For 11 crystals that contain phosphorus, the maximum zone-centre phonon frequency without LO shift and estimated Vickers hardness were computed at the PBE level with VASP. The values are given in the table.

```json
[
  {"crystal": "In3As2P", "structure": "I-4m2", "max. phonon at Γ, no LO shift (cm⁻¹)": 284, "estimated Vickers hardness (GPa)": 4.04},
  {"crystal": "In2AsP", "structure": "P-4m2", "max. phonon at Γ, no LO shift (cm⁻¹)": 278, "estimated Vickers hardness (GPa)": 4.13},
  {"crystal": "In5AsP4", "structure": "I-4m2", "max. phonon at Γ, no LO shift (cm⁻¹)": 313, "estimated Vickers hardness (GPa)": 4.52},
  {"crystal": "In6AsP5", "structure": "C222", "max. phonon at Γ, no LO shift (cm⁻¹)": 314, "estimated Vickers hardness (GPa)": 4.57},
  {"crystal": "AlIn3P4", "structure": "P-43m", "max. phonon at Γ, no LO shift (cm⁻¹)": 379, "estimated Vickers hardness (GPa)": 5.20},
  {"crystal": "In2PN", "structure": "P-4m2", "max. phonon at Γ, no LO shift (cm⁻¹)": 417, "estimated Vickers hardness (GPa)": 5.35},
  {"crystal": "GaIn2P3", "structure": "I-4m2", "max. phonon at Γ, no LO shift (cm⁻¹)": 331, "estimated Vickers hardness (GPa)": 5.45},
  {"crystal": "Ga2InP3", "structure": "P3m1", "max. phonon at Γ, no LO shift (cm⁻¹)": 356, "estimated Vickers hardness (GPa)": 6.35},
  {"crystal": "Al3P2N", "structure": "P3m1", "max. phonon at Γ, no LO shift (cm⁻¹)": 656, "estimated Vickers hardness (GPa)": 7.30},
  {"crystal": "Al2PN", "structure": "Pmc2_1", "max. phonon at Γ, no LO shift (cm⁻¹)": 645, "estimated Vickers hardness (GPa)": 9.96},
  {"crystal": "B4Sb2AsP", "structure": "P-42m", "max. phonon at Γ, no LO shift (cm⁻¹)": 699, "estimated Vickers hardness (GPa)": 15.72}
]
```

Of the crystals listed, B4Sb2AsP had the highest estimated Vickers hardness (15.72 GPa) and In3As2P the lowest (4.04 GPa). Crystals with a higher maximum zone-centre phonon frequency without LO shift mostly showed a higher estimated Vickers hardness as well. One deviation concerned AlIn3P4 and GaIn2P3. Although AlIn3P4 had the higher maximum zone-centre phonon frequency without LO shift, with 379 cm⁻¹ against 331 cm⁻¹, its estimated Vickers hardness (5.20 GPa) was lower than that of GaIn2P3 (5.45 GPa). A further exception was found for In2PN and Ga2InP3: In2PN had the higher maximum zone-centre phonon frequency without LO shift (417 cm⁻¹ against 356 cm⁻¹), yet its estimated Vickers hardness of 5.35 GPa was lower than the 6.35 GPa of Ga2InP3. Grouping the crystals showed a mean estimated Vickers hardness of 4.95 GPa for the 8 that contain indium, against 10.99 GPa for all others.